This table covers 16 films with (11-20) faces. For each crystal it gives the mean nearest-neighbour distance, electron affinity and band gap. The values come from calculations with PBEsol, run in Quantum ESPRESSO.

```
crystal            crystal structure                    film  mean nearest-neighbour distance (Å)  electron affinity (eV)  band gap (eV)
BaHfN2(11-20)                    R3m                   3.6 Å                               2.2365                    2.23           1.03
GaInN2(11-20)                   P3m1                   5.0 Å                               1.9402                    4.71           0.62
ZnBe3Se2S2(11-20)                R3m                   3.6 Å                               2.0845                    2.81           3.62
LaGaO3(11-20)                   R-3c                  11.1 Å                               2.0257                    3.47           2.81
Hg2SeS(11-20)                   P3m1                   8.5 Å                               2.5052                    4.73           0.82
AlGaPN(11-20)                   P3m1                   5.3 Å                               1.9746                    4.42           1.01
AlAgO2(11-20)               P6_3/mmc                   7.2 Å                               1.8900                    3.74           1.49
GaIn2N3(11-20)                  P3m1                   3.4 Å                               1.9373                    4.21           1.34
Ba2CaF6(11-20)                 P-3m1                   4.2 Å                               2.3586                    1.01           5.86
ZnCdO2(11-20)                   P3m1                  10.1 Å                               1.9844                    5.13           0.65
NaBiS2(11-20)                      –  8 Å, Bi at the surface                               2.6275                    3.03           1.77
MgSiN2(11-20)                    R3m                   7.7 Å                               1.7709                    3.29           1.55
ZnCdTe2(11-20)                  P3m1                   6.6 Å                               2.6401                    3.55           1.92
ScAlO3(11-20)                    R3c                   7.6 Å                               1.8930                    2.87           3.74
AlGaAsN(11-20)                  P3m1                   3.6 Å                               1.9598                    3.28           2.25
ScGaN2(11-20)                   P3m1                   5.0 Å                               1.9288                    2.90           1.58
```

As a rule, a larger band gap goes with a smaller electron affinity in this table. LaGaO3(11-20) and BaHfN2(11-20) go against this tendency. The band gap of LaGaO3(11-20) is larger, at 2.81 eV against 1.03 eV. Yet its electron affinity is larger, at 3.47 eV against 2.23 eV. No crystal in the table has an electron affinity above that of ZnCdO2(11-20), which is 5.13 eV. None has an electron affinity below that of Ba2CaF6(11-20), which is 1.01 eV. The band gap is almost equal for BaHfN2(11-20) (1.03 eV) and AlGaPN(11-20) (1.01 eV). The electron affinity is not. It is 2.23 eV for BaHfN2(11-20) and 4.42 eV for AlGaPN(11-20).